This record gives calculated mean nearest-neighbour distance and density for 7 crystals of space group Pm that contain oxygen. The calculations were run in SevenNet 0.13.0 with SevenNet-l3i5+D3(BJ).

| crystal | mean nearest-neighbour distance (Å) | density (g/cm³) |
|---|---|---|
| La2LuScO6 | 2.1856 | 6.84 |
| SiGeSn2O8 | 1.9084 | 6.16 |
| MgCd3O4 | 2.0950 | 5.72 |
| Zr2HfTiO8 | 1.9418 | 3.68 |
| CsNaH2O2 | 1.5045 | 2.92 |
| RbNaH2O2 | 1.4857 | 2.49 |
| KNaH2O2 | 1.4685 | 2.00 |

The mean nearest-neighbour distance ranged from 1.4685 Å for KNaH2O2 to 2.1856 Å for La2LuScO6. A higher density mostly went together with a larger mean nearest-neighbour distance. SiGeSn2O8 and MgCd3O4 went against this trend. SiGeSn2O8 had the higher density of the two (6.16 g/cm³ against 5.72 g/cm³), yet its mean nearest-neighbour distance was smaller: 1.9084 Å against 2.0950 Å.